The table below lists the density and band gap of 7 crystals of space group Cm that contain arsenic, calculated with PBEsol in the unnamed code.

```
crystal,density (g/cm³),band gap (eV)
In4SbAs3,5.625,0.00
GaIn7Sb7As,5.671,0.00
Ga4SbAs3,5.396,0.00
Al4SbAs3,3.879,1.05
Ga4SbAs2P,5.162,0.00
Al3GaIn2As3P3,4.174,1.27
Ga4Bi2AsP,6.337,0.00
```

Ga4Bi2AsP has the highest density, 6.337 g/cm³, and Al4SbAs3 the lowest, 3.879 g/cm³. Crystals with a larger band gap mostly have a lower density.

An exception is Al3GaIn2As3P3: its band gap is larger than that of Al4SbAs3 (1.27 eV against 1.05 eV), yet its density is higher (4.174 g/cm³ against 3.879 g/cm³). A series in which one element moves down its group shows the density increasing at every step: Al4SbAs3 3.879 g/cm³, Ga4SbAs3 5.396 g/cm³, In4SbAs3 5.625 g/cm³.